Using VASP with PBEsol+SOC, we obtained the densities of states near the Fermi level of 14 crystals of three elements, listed in the table below. The crystal structures had been relaxed with PBE before these calculations. The mean atomic mass listed here is derived from the formula rather than calculated.

| crystal | structure | mean atomic mass (u) | DOS within 0.2 eV of the Fermi level (states/eV per atom) |
|---|---|---|---|
| InAuSb2 | C2/m | 139 | 0.484 |
| Pt2SiGe | P4/mmm | 123 | 0.520 |
| Zn2AgAu | Heusler | 109 | 0.245 |
| ZrPtGe2 | Pmn2_1 | 108 | 0.415 |
| GaInSb2 | Cm | 107 | 0.415 |
| LaPd2Ge2 | I4/mmm | 99 | 0.572 |
| InAlSb2 | Cm | 96 | 0.442 |
| Hf4WC5 | R-3m | 96 | 0.210 |
| ScZn2Au | Heusler | 93 | 0.324 |
| InBSb2 | Cm | 92 | 0.444 |
| Si3Ge2Sn5 | R3m | 82 | 0.115 |
| TaNbC2 | P-6m2 | 74 | 0.455 |
| Zr4WC5 | R-3m | 61 | 0.246 |
| NbSiC2 | P3m1 | 36 | 0.587 |

NbSiC2 reaches the highest density of states near the Fermi level in the table (0.587 states/eV per atom), while Si3Ge2Sn5 has the lowest (0.115 states/eV per atom). We find no clear link between the mean atomic mass and the density of states near the Fermi level for this set of crystals.